The table lists the distance to the site's neighbours, change in volume per atom and density of states near the Fermi level of 10 point defects in crystals that contain germanium. All values were calculated with PBEsol in GPAW.

```
crystal   crystal structure                                                              defect  mean distance to neighbours (Å)  change in volume (%)  DOS within 0.4 eV of the Fermi level (states/eV per atom)
NbGeC2                 P3m1                                                              25% Ta                            2.056                 0.061                                                       0.32
SiGe2C                  R3m                                                               25% S                            2.183                 8.989                                                       0.20
FeGe                 P6/mmm                                                            5.56% Si                            2.408                -0.466                                                       0.80
Si2GeC                 P3m1                                          Sn-doped, cell of 36 atoms                            2.470                 0.951                                                       0.28
SiGe2Sn              P6_3mc                    25% Nb, +0.8% biaxial strain in the (0001) plane                            2.532                -0.253                                                       0.28
Ge3C                   P3m1                                          Sb-doped, cell of 36 atoms                            2.545                 1.919                                                       0.24
Si4GeC                 P3m1  Bi-doped, −2% biaxial strain in the (0001) plane, cell of 24 atoms                            2.606                 2.047                                                       0.23
SiGe3Sn4               P3m1  Mn-doped, +3% biaxial strain in the (0001) plane, cell of 32 atoms                            2.635                -1.591                                                       0.24
Ge                      R-3                                                            6.25% Sn                            2.656                 2.837                                                       0.18
Hf2Ge                I4/mcm                                                              25% Zr                            3.193                 0.714                                                       0.46
```

The distance to the site's neighbours of Hf2Ge with 25% Zr is 3.193 Å, the largest in the table. The distance to the site's neighbours of NbGeC2 with 25% Ta is 2.056 Å, the smallest. For these crystals, the density of states near the Fermi level and the distance to the site's neighbours appear unrelated.